In this table, 8 crystals that contain selenium appear with their band gap, mean nearest-neighbour distance, density and formation energy. None of the numbers were measured. All were calculated with PBE in VASP. Not all of the crystals here are known to be makeable, and calculations like these cannot show it. Some exist only on paper.

| crystal | band gap (eV) | mean nearest-neighbour distance (Å) | density (g/cm³) | formation energy (eV/atom) |
|---|---|---|---|---|
| Al2SeS (Pmn2_1) | 1.77 | 2.384 | 2.7 | -0.736 |
| Be3Cd3Se2S4 (P3m1) | 0.97 | 2.280 | 4.3 | -0.641 |
| CdSe (P3_221) | 0.00 | 2.684 | 6.0 | -0.514 |
| CdPbSe2 (P4/mmm) | 0.00 | 2.997 | 7.3 | -0.476 |
| Sn6TeSe3S2 (Cm) | 0.00 | 2.789 | 5.3 | -0.351 |
| Pd4Se5S3 (R3) | 0.00 | 2.379 | 6.5 | -0.219 |
| ZnW6SiSe6 (P-6) | 0.00 | 2.677 | 10.1 | -0.003 |
| Cu3SeC (Amm2) | 0.00 | 2.118 | 7.2 | 0.524 |

At the top end of the formation energy range stands Cu3SeC with 0.524 eV/atom. The bottom end is Al2SeS with -0.736 eV/atom. As a tendency, formation energy drops as band gap grows. Entries with a larger band gap generally show a lower formation energy. A mean formation energy of -0.544 eV/atom is found for the 3 crystals that contain cadmium, and one of -0.157 eV/atom for all others.